Young's modulus, lattice parameter c and transverse speed of sound in a set of crystals of space group R32 that contain oxygen

The 12 crystals of space group R32 that contain oxygen in the table below are compared by their Young's modulus, lattice parameter c and transverse speed of sound, which were computed with the unnamed code at the PBE level.

| crystal | Young's modulus (GPa) | c (Å) | transverse speed of sound (km/s) |
|---|---|---|---|
| ScInO3 | 176 | 14.6459 | 3.49 |
| GaInO3 | 182 | 14.1060 | 3.21 |
| TaInO3 | 65 | 14.5307 | 1.75 |
| ScGaO3 | 204 | 14.0909 | 3.97 |
| Sc4Se3O3 | 105 | 16.9590 | 2.98 |
| YTlO3 | 104 | 15.5448 | 2.25 |
| AlGaO3 | 284 | 13.3635 | 4.66 |
| YAlO3 | 193 | 13.9414 | 3.96 |
| YGaO3 | 156 | 14.4641 | 3.25 |
| Sc4S3O3 | 124 | 16.3074 | 3.74 |
| ScAlO3 | 257 | 13.7024 | 5.09 |
| YInO3 | 151 | 15.1840 | 3.10 |

The Young's modulus ranges from 65 GPa for TaInO3, which has the lowest Young's modulus, up to 284 GPa for AlGaO3, which has the highest Young's modulus. Crystals with a higher Young's modulus tend to have a higher transverse speed of sound as well, although this is a general tendency and not a strict rule. One exception can be seen when comparing GaInO3 with Sc4S3O3. Although GaInO3 has the higher Young's modulus (182 GPa against 124 GPa), its transverse speed of sound of 3.21 km/s is lower than that of Sc4S3O3, which is 3.74 km/s. For the series YAlO3 193 GPa, YGaO3 156 GPa, YInO3 151 GPa, YTlO3 104 GPa, in which a single element moves down its group of the periodic table, each step brings a decrease in Young's modulus.